## Crystals of space group R-3 that contain oxygen: calculated volume per atom and density

The volume per atom and density of 13 crystals of space group R-3 that contain oxygen are listed below. They were computed with UPET 0.3.1, using PET-OMat-S. The column with the mean atomic mass is not a computed result. It is derived from the formula.

```
crystal    volume per atom (Å³)  density (g/cm³)  mean atomic mass (u)
YScB2O6                    11.2              3.7                 25.15
ScGaB2O6                    9.6              4.0                 23.23
Li8PtO6                     8.7              4.4                 23.11
NaSbO3                     13.6              4.7                 38.55
ScGaO3                     11.0              4.9                 32.54
CaPtB2O6                   11.0              5.3                 35.28
Y2MnAlO6                   11.0              5.4                 35.57
Mn3WO6                     12.6              5.9                 44.46
La2ScFeO6                  12.8              6.2                 47.46
CoSnO3                     11.8              6.4                 45.13
La2MnAlO6                  11.8              6.4                 45.57
La2MnCoO6                  12.1              6.7                 48.77
Na2HfWO6                   12.4              6.7                 50.43
```

At the top of the range in volume per atom stands NaSbO3, with 13.6 Å³. At the bottom stands Li8PtO6, with 8.7 Å³. The table shows a link between the two properties. A higher mean atomic mass mostly comes with a larger volume per atom.

Compare La2MnCoO6 with NaSbO3. The mean atomic mass is higher for La2MnCoO6 (48.77 u) than for NaSbO3 (38.55 u). Still, the volume per atom of La2MnCoO6 is smaller, at 12.1 Å³ against 13.6 Å³. CaPtB2O6 is another exception. Its mean atomic mass is higher than that of YScB2O6, at 35.28 u against 25.15 u. Yet its volume per atom is smaller, at 11.0 Å³ against 11.2 Å³. The 3 crystals that contain boron have a mean volume per atom of 10.6 Å³. For the others, the mean is 11.8 Å³.